In this section I turn to 13 sheets that contain sulfur. Their layer spacing and band gap, as listed below, come from calculations with LDA that I carried out in SIESTA 5.4.2.

| crystal | form | layer spacing (Å) | band gap (eV) |
|---|---|---|---|
| Sb2TeSeS | 2 layers | 9.321 | 0.33 |
| ZrSeS2 | 2 layers | 9.070 | 0.22 |
| BiSbS3 | 3 layers | 8.835 | 0.32 |
| GaInS2 | 4 layers | 7.742 | 0.89 |
| MoS2 | parallel, S over S | 6.699 | 1.59 |
| Pt2TeS | 3 layers | 6.403 | 0.00 |
| WSeS | 2 layers | 6.259 | 1.29 |
| MoSeS | 2 layers | 6.165 | 0.94 |
| WS2 | 4 layers | 5.993 | 0.92 |
| VSeS | 3 layers | 5.893 | 0.00 |
| HfSeS | 3 layers | 5.843 | 0.30 |
| ZrHfS4 | 4 layers | 5.638 | 0.72 |
| Cu2TeS | 3 layers | 5.480 | 0.00 |

Between band gap and layer spacing the table shows no evident connection. The layer spacing ranges from 5.480 Å for Cu2TeS to 9.321 Å for Sb2TeSeS.